Listed below are 6 crystals of three elements with their minimum direct gaps, calculated in GPAW 26.7.0 at the HSE06@PBE level. The structures used here come from a prior relaxation with rev-vdW-DF2. Unlike the other columns, the mean atomic mass comes directly from the formula.

| crystal | structure | mean atomic mass (u) | minimum direct gap (eV) |
|---|---|---|---|
| ZrGeTe4 | Cmc2_1 | 112.38 | 0.7 |
| MoSeS | P6_3mc | 68.99 | 2.0 |
| SrSnO2 | P4mm | 59.58 | 1.8 |
| AgPO3 | R3m | 37.37 | 3.4 |
| MgSnF4 | Pmn2_1 | 36.50 | 4.9 |
| Al3B5N8 | C2 | 15.44 | 4.4 |

The minimum direct gap ranges from 0.7 eV for ZrGeTe4 to 4.9 eV for MgSnF4. The mean atomic mass and the minimum direct gap tend to move in opposite directions: where the mean atomic mass is higher, the minimum direct gap is mostly smaller. Compared with SrSnO2, MoSeS has a higher mean atomic mass (68.99 u against 59.58 u) but a minimum direct gap that is larger (2.0 eV against 1.8 eV). This pair runs against the tendency.